The formation energy and mean nearest-neighbour distance given here for 16 crystals that contain silver are calculated values, obtained with r2SCAN in VASP 6.6.1. Calculations of this kind do not show whether all of these crystals can be made, and some of them exist only on paper.

```
crystal	formation energy (eV/atom)	mean nearest-neighbour distance (Å)
InAg2Au (P3m1)	-0.010	2.907
Ag3W (Cu3Au type)	1.067	2.886
AgAuBr2 (R-3m)	-0.213	2.885
In3Ag3SnSb (Pm)	0.050	2.831
GaAg2 (P-62m)	-0.014	2.750
AlIn3Ag4Te8 (C2)	-0.388	2.748
AlAgPbTe4 (I-4)	-0.273	2.697
TiAlAg (P6_3/mmc)	-0.169	2.674
Al3Cu2Ag (P2/m)	-0.079	2.609
Cu3Ag2 (R-3m)	0.115	2.581
CdAg2SnSe2S2 (P1)	-0.345	2.472
BaAgF3 (cubic perovskite)	-2.635	2.440
CuAgHgSiSe4 (I-4)	-0.332	2.407
AgHgAsS3 (Cc)	-0.196	2.344
ScAg3Cl4F2 (I4/mmm)	-1.598	2.325
Ba2LaAg3O7 (Pmmm)	-1.775	2.218
```

With 1.067 eV/atom, the formation energy of Ag3W is the highest in the table. That of BaAgF3, −2.635 eV/atom, is the lowest. Crystals with a higher formation energy tend to have a larger mean nearest-neighbour distance as well.

One departure is seen for Cu3Ag2, whose formation energy of 0.115 eV/atom is higher than the −0.213 eV/atom of AgAuBr2, while its mean nearest-neighbour distance of 2.581 Å is smaller than the 2.885 Å of AgAuBr2. Likewise, AgHgAsS3 is found to have a higher formation energy than AlIn3Ag4Te8, −0.196 eV/atom as opposed to −0.388 eV/atom, while its mean nearest-neighbour distance is nevertheless smaller, with 2.344 Å for AgHgAsS3 and 2.748 Å for AlIn3Ag4Te8.